We calculated the electron affinity and band gap of 14 sheets that contain chlorine using HSE06 as implemented in Quantum ESPRESSO. The table below collects the values. The structures used here had first been relaxed with PBE.

```
crystal   electron affinity (eV)  band gap (eV)
H3ClO                      1.747            7.2
CaMgCl4                    2.292            6.9
MgZnCl4                    3.050            5.9
MgCl2                      1.928            7.3
MnCl2                      3.238            4.7
Hg2Br3Cl                   4.115            4.0
MgHgCl4                    4.830            3.7
ZnCl2                      3.038            5.8
CdCl2                      3.923            5.0
CrI2Cl                     4.821            2.2
MgCdCl4                    3.493            5.4
CrCl3                      4.653            3.7
Mg2Br3Cl                   2.231            5.9
CoCl2                      4.458            3.7
```

The largest electron affinity belonged to MgHgCl4 (4.830 eV), the smallest to H3ClO (1.747 eV). Broadly, the crystals with the larger band gaps were those with the smaller electron affinities. The tendency did not hold for CaMgCl4 and Mg2Br3Cl. Although CaMgCl4 had the larger band gap, 6.9 eV against 5.9 eV, its electron affinity was larger (2.292 eV against 2.231 eV).